Point defects in crystals that contain scandium: calculated change in volume per atom, maximum gap near the Fermi level and distance to the site's neighbours

The values of change in volume per atom, maximum gap near the Fermi level and distance to the site's neighbours below were calculated, not measured. They cover 7 point defects in crystals that contain scandium and were obtained with PBEsol in VASP 6.6.1.

```json
[
  {"crystal": "MgSc2S4", "crystal structure": "spinel", "defect": "In-doped, cell of 28 atoms", "change in volume (%)": 0.75, "max. gap near the Fermi level (eV)": 1.490, "mean distance to neighbours (Å)": 2.6141},
  {"crystal": "ScInN2", "crystal structure": "R-3m", "defect": "S-doped, cell of 28 atoms", "change in volume (%)": 4.17, "max. gap near the Fermi level (eV)": 1.834, "mean distance to neighbours (Å)": 2.5048},
  {"crystal": "YSc2In3N6", "crystal structure": "Cm", "defect": "8.33% O", "change in volume (%)": 0.64, "max. gap near the Fermi level (eV)": 0.958, "mean distance to neighbours (Å)": 2.3911},
  {"crystal": "YSc2InN4", "crystal structure": "Pmm2", "defect": "6.25% C, +2% biaxial strain in the (001) plane", "change in volume (%)": 0.24, "max. gap near the Fermi level (eV)": 0.359, "mean distance to neighbours (Å)": 2.3484},
  {"crystal": "YScInN3", "crystal structure": "Imm2", "defect": "C-doped, cell of 30 atoms", "change in volume (%)": 0.82, "max. gap near the Fermi level (eV)": 0.955, "mean distance to neighbours (Å)": 2.3477},
  {"crystal": "Sc2O3", "crystal structure": "P-3m1", "defect": "N-doped, cell of 30 atoms", "change in volume (%)": 0.82, "max. gap near the Fermi level (eV)": 2.499, "mean distance to neighbours (Å)": 2.1411},
  {"crystal": "YScSi2O7", "crystal structure": "C2", "defect": "7.14% N", "change in volume (%)": 1.43, "max. gap near the Fermi level (eV)": 2.965, "mean distance to neighbours (Å)": 1.7060}
]
```

The maximum gap near the Fermi level and the change in volume per atom tend to rise together. In-doped MgSc2S4 and C-doped YScInN3 go against the tendency. The maximum gap near the Fermi level is larger for In-doped MgSc2S4, at 1.490 eV against 0.955 eV. Its change in volume per atom is still smaller, at 0.75 % against 0.82 %. The largest maximum gap near the Fermi level belongs to YScSi2O7 with 7.14% N. The smallest belongs to YSc2InN4 with 6.25% C.